For 8 crystals of space group P-6m2 that contain oxygen, the mean nearest-neighbour distance and density were calculated with WC, using SIESTA 5.4.2, and are collected in the table that follows. The mean atomic mass is given for reference. It is determined by the formula rather than by the calculations.

| crystal | mean nearest-neighbour distance (Å) | mean atomic mass (u) | density (g/cm³) |
|---|---|---|---|
| KMg4AsO3 | 2.14 | 29 | 2.7 |
| MgZnO2 | 2.01 | 30 | 4.5 |
| Nb4P2O | 2.26 | 64 | 6.9 |
| Nb4Sb2O | 2.40 | 90 | 8.1 |
| YAgO2 | 2.29 | 57 | 6.0 |
| Nb4As2O | 2.31 | 77 | 7.7 |
| Nb4N2O | 2.14 | 59 | 7.9 |
| KCaCO3F | 1.77 | 23 | 2.7 |

Along Nb4N2O 7.9 g/cm³, Nb4P2O 6.9 g/cm³, Nb4As2O 7.7 g/cm³, Nb4Sb2O 8.1 g/cm³, where one element is replaced by the next one down its group, the density follows no steady direction. A higher density is generally accompanied by a higher mean atomic mass in this table. Consider, as a counterexample, Nb4N2O and Nb4P2O. The density is 7.9 g/cm³ for Nb4N2O and 6.9 g/cm³ for Nb4P2O, whereas the mean atomic mass is 59 u and 64 u, so the mean atomic mass of Nb4N2O is lower despite its higher density. Nb4P2O is the less dense of the two, although its atoms are heavier. The reason is that they take up more room: the volume per atom is 15.5 Å³ for Nb4P2O against 12.5 Å³ for Nb4N2O. Since density is the mean atomic mass divided by the volume per atom, this accounts fully for the difference. The mean density is 7.7 g/cm³ among the 4 crystals that contain niobium and 4.0 g/cm³ among the rest.